Crystals of space group Pmmn that contain oxygen: band gaps

Here you will find calculated values of the band gaps for 6 crystals of space group Pmmn that contain oxygen. The calculations were done with PBEsol in CP2K 2026.2. The geometries were not relaxed with the method used for the values here, but with r2SCAN. Please keep in mind that the mean atomic mass follows from the formula alone and did not come out of the calculations.

| crystal | mean atomic mass (u) | band gap (eV) |
|---|---|---|
| CaCu2O3 | 36 | 0.00 |
| NaV2O5 | 26 | 0.19 |
| RbV2O5 | 33 | 0.37 |
| Nb2O5 | 38 | 2.17 |
| Ta2O5 | 63 | 2.20 |
| Li5AlO4 | 13 | 4.96 |

Knowing the mean atomic mass of a crystal in this set does not tell you much about its band gap.